Here you find 7 crystals of space group R3m with their elastic constant C11, volume per atom, lattice parameter c and refractive index, each calculated with PBE+D3(BJ) in VASP.

| crystal | C11 (GPa) | volume per atom (Å³) | c (Å) | long-wavelength refractive index |
|---|---|---|---|---|
| LiAsNF | 155.38 | 12.146 | 18.828 | 2.30 |
| WS2 | 255.13 | 17.365 | 18.106 | 3.43 |
| MoSe2 | 186.41 | 19.696 | 18.983 | 3.83 |
| MoSeS | 210.39 | 18.305 | 18.390 | 3.74 |
| MoS2 | 234.29 | 17.169 | 17.961 | 3.61 |
| MoTeSe | 159.49 | 21.755 | 19.633 | 4.11 |
| WTeS | 195.12 | 20.347 | 19.132 | 3.87 |

Of all entries, MoTeSe shows the highest refractive index (4.11) and LiAsNF the lowest (2.30). As the refractive index rises, the volume per atom tends to rise too. The tendency breaks for MoS2 and WS2. With 3.61 against 3.43, the refractive index of MoS2 is higher, yet its volume per atom (17.169 Å³) is smaller than that of WS2 (17.365 Å³). If you average the refractive index over the 4 crystals that contain molybdenum, you get 3.82. For the remaining crystals you get 3.20.